The table below lists the ionisation energy, band gap, mean nearest-neighbour distance and effective electron mass of 10 sheets that contain oxygen, all calculated with rev-vdW-DF2 in VASP.

```
crystal,form,ionisation energy (eV),band gap (eV),mean nearest-neighbour distance (Å),electron mass (mₑ)
GeSiO3,2 layers,5.667,3.2,1.827,1.0
GeO,single layer,5.719,2.2,2.086,0.4
B2O3,2 layers,7.323,4.9,1.374,0.6
SnO2,single layer,8.580,2.6,2.115,0.3
PtO2,2 layers,7.203,1.4,2.046,1.1
MoBr2O2,single layer,7.004,1.1,2.038,0.7
BiClO,2 layers,7.653,2.6,2.575,0.3
Tl2O,2 layers,4.906,0.9,2.551,0.2
Tl4O3,single layer,4.795,1.1,2.375,0.3
V2Sn3O8,3 layers,5.771,2.0,1.836,2.5
```

- In this set, BiClO stands at the top in mean nearest-neighbour distance, with 2.575 Å, and B2O3 at the bottom, with 1.374 Å.
- In general, the effective electron mass is smaller where the mean nearest-neighbour distance is larger, with some exceptions.
- A case that does not fit is that of PtO2 and B2O3. The mean nearest-neighbour distance is 2.046 Å for PtO2 and 1.374 Å for B2O3, and the effective electron mass is 1.1 mₑ and 0.6 mₑ, so the crystal with the larger mean nearest-neighbour distance here has the larger effective electron mass.
- Although GeSiO3 and V2Sn3O8 are almost equal in mean nearest-neighbour distance, at 1.827 Å and 1.836 Å, their effective electron mass differs markedly: 1.0 mₑ against 2.5 mₑ.